# Calculated Poisson's ratio, transverse speed of sound, minimum direct gap and effective hole mass of crystals that contain copper

We calculated the Poisson's ratio, transverse speed of sound, minimum direct gap and effective hole mass of 10 crystals that contain copper with PBEsol, using VASP, and collected the results in the table.

| crystal | Poisson's ratio | transverse speed of sound (km/s) | minimum direct gap (eV) | hole mass (mₑ) |
|---|---|---|---|---|
| Al2CuAuSe4 (I-4) | 0.362 | 1.935 | 0.54 | 0.26 |
| GaCuSiSe4 (I-4) | 0.255 | 2.268 | 1.43 | 0.34 |
| HfCu2HgS4 (I-42m) | 0.407 | 1.565 | 0.78 | 1.04 |
| BaSrCu4O4 (I-4m2) | 0.359 | 2.046 | 1.59 | 1.34 |
| Mg2GaCuSe4 (I-42m) | 0.345 | 2.138 | 0.95 | 0.43 |
| AlGaCu2Se4 (I-4) | 0.316 | 2.400 | 0.52 | 0.20 |
| Cu2B2SeS3 (C2) | 0.279 | 3.662 | 1.47 | 0.44 |
| AlInCu2Te4 (I-4) | 0.314 | 1.999 | 0.54 | 0.14 |
| Al2CuAgSe4 (I-4) | 0.346 | 2.163 | 0.92 | 0.34 |
| Zn2AlCuS4 (I-42m) | 0.317 | 3.011 | 1.71 | 0.57 |

Crystals with a higher transverse speed of sound mostly have a lower Poisson's ratio. An exception is Al2CuAgSe4: its transverse speed of sound is higher than that of AlInCu2Te4 (2.163 km/s against 1.999 km/s), yet its Poisson's ratio is higher (0.346 against 0.314).

Take one more pair, Zn2AlCuS4 and GaCuSiSe4. The transverse speed of sound is 3.011 km/s for Zn2AlCuS4 and 2.268 km/s for GaCuSiSe4, so Zn2AlCuS4 has the higher transverse speed of sound. Still, the Poisson's ratio of Zn2AlCuS4 (0.317) is higher than that of GaCuSiSe4 (0.255). Start with the extremes: the Poisson's ratio is highest for HfCu2HgS4, at 0.407, and lowest for GaCuSiSe4, at 0.255.